## Calculated maximum atomic spin moment and maximum gap near the Fermi level of point defects in crystals that contain germanium

Using CP2K 2026.2 with PBE, we calculated the maximum atomic spin moment and maximum gap near the Fermi level of 11 point defects in crystals that contain germanium. The results are tabulated here. Crystal structures were relaxed beforehand with PBEsol.

| crystal | crystal structure | defect | max. spin moment of an atom (μB) | max. gap near the Fermi level (eV) |
|---|---|---|---|---|
| MgGeO3 | R32 | Ge vacancy, cell of 39 atoms | 0.62 | 2.8 |
| MnGeP2Se6 | – | Ge-on-P antisite, sheet, cell of 30 atoms | 4.37 | 0.5 |
| Si5GeN8 | I-4 | Al-doped, cell of 28 atoms | 0.13 | 3.6 |
| Mg4SiGeO8 | P3m1 | Mg vacancy (site 1 of 2), cell of 27 atoms | 0.42 | 3.7 |
| Zr2TiGeO8 | Cm | 12.5% N | 0.76 | 2.0 |
| GeSn3O8 | Immm | N-doped, cell of 24 atoms | 0.93 | 0.9 |
| SiGe5N8 | I-4 | N vacancy (next to 2 Ge and 1 Si), cell of 27 atoms | 0.39 | 0.7 |
| Si3Ge3N8 | C2 | N vacancy (site 3 of 4), cell of 27 atoms | 0.62 | 1.0 |
| Hf2SiGeO8 | I-4 | Hf vacancy (site 1 of 2), cell of 23 atoms | 0.00 | 4.6 |
| Si2GeN4 | P2_1/m | N interstitial, cell of 29 atoms | 0.88 | 1.6 |
| CrGeTe3 | – | Al-doped, sheet, cell of 30 atoms | 3.54 | 0.5 |

Where the maximum gap near the Fermi level is larger, the maximum atomic spin moment is usually smaller. An exception is Zr2TiGeO8 with 12.5% N, whose maximum gap near the Fermi level of 2.0 eV exceeds that of the N vacancy in SiGe5N8 (0.7 eV), yet whose maximum atomic spin moment (0.76 μB) is larger than that of the N vacancy in SiGe5N8 (0.39 μB). Across the set, maximum atomic spin moment spans 0.00 μB (the Hf vacancy in Hf2SiGeO8) to 4.37 μB (the Ge-on-P antisite in MnGeP2Se6).